Crystals that contain tungsten: calculated volume per atom and formation energy

Here we present volume per atom and formation energy for 15 crystals that contain tungsten, all calculated with PBE+D3(BJ) in GPAW 26.7.0.

```
crystal      structure  volume per atom (Å³)  formation energy (eV/atom)
WS3             P4/nmm                28.353                       −0.13
W4Te3Se5          P3m1                21.332                       −0.36
W2Mo2Te3Se5       P3m1                21.266                       −0.44
ReW3Se8           Pmm2                19.687                       −0.45
WMoSe4            C2/m                19.747                       −0.62
NbW3Se6S2         P3m1                19.469                       −0.72
TiWSe4           P-6m2                20.363                       −0.76
TiWSe3S           P3m1                19.686                       −0.84
ReWMo2S8         P-6m2                17.154                       −0.85
NbWSeS3           C2/m                18.639                       −0.97
WMo3S8            Pmm2                17.298                       −1.01
NbW2MoS8         P-6m2                17.619                       −1.02
NbWS4             Pmmn                18.019                       −1.07
Nb3WSeS7          P3m1                18.673                       −1.07
HfTi2WS8         P-6m2                18.852                       −1.21
```

As a general tendency, the volume per atom is larger in crystals whose formation energy is higher. An exception appears for ReWMo2S8 and HfTi2WS8, where ReWMo2S8 has the higher formation energy (−0.85 eV/atom against −1.21 eV/atom) but a smaller volume per atom (17.154 Å³ against 18.852 Å³). At the two ends of the volume per atom range sit WS3, with 28.353 Å³, and ReWMo2S8, with 17.154 Å³.